Below are 19 crystals that contain cadmium with their bulk modulus, transverse speed of sound and formation energy. Every value comes from a PET-MAD-S 1.6+D3(BJ) calculation in UPET.

```
crystal        structure  bulk modulus (GPa)  transverse speed of sound (km/s)  formation energy (eV/atom)
Cd2SiGeAs4           I-4                64.8                             2.420                       -0.17
ZnCdSb3I              Cc                30.5                             1.688                       -0.25
CdCu2SiSe4         I-42m                66.6                             2.068                       -0.46
ZnCd2Te3          Cmc2_1                42.9                             1.618                       -0.55
Zn2Cd4Te5S            P1                45.2                             1.722                       -0.59
ZnCdGeS4            Imma                80.5                             2.392                       -0.61
Cd4Hg2TeS5          P3m1                56.4                             1.507                       -0.61
Zn2CdHgSe4           R3m                55.0                             1.778                       -0.65
ZnCd3Te2S2          Cmm2                51.8                             1.794                       -0.68
Cd8TeSe7            P3m1                48.3                             1.565                       -0.71
ZnCd3TeS3            R3m                58.5                             1.889                       -0.78
Mg2ZnCdTe4         P-4m2                40.3                             1.788                       -0.80
MgCd7Te2Se2S4         Pm                51.6                             1.728                       -0.81
Ga2CdS4           spinel                85.3                             2.429                       -0.82
Zn2Cd4TeS5          P3m1                60.7                             1.919                       -0.82
Zn2Cd4TeS5            C2                61.4                             1.976                       -0.83
Mg2Cd4TeS5          P3m1                56.4                             1.969                       -1.03
Mg2Cd2TeSeS2          Pm                50.3                             1.955                       -1.09
Mg7CdTe2Se2S4         Pm                50.1                             2.310                       -1.36
```

Of all entries, Ga2CdS4 shows the highest bulk modulus and ZnCdSb3I the lowest bulk modulus. Crystals with a higher transverse speed of sound mostly have a higher bulk modulus as well. Mg2ZnCdTe4 and Cd4Hg2TeS5 go against the tendency. With 1.788 km/s against 1.507 km/s, the transverse speed of sound of Mg2ZnCdTe4 is higher, while its bulk modulus, 40.3 GPa, is lower than that of Cd4Hg2TeS5, 56.4 GPa. For the bulk modulus, the mean is 51.8 GPa over the 13 crystals that contain tellurium and 63.8 GPa over all others.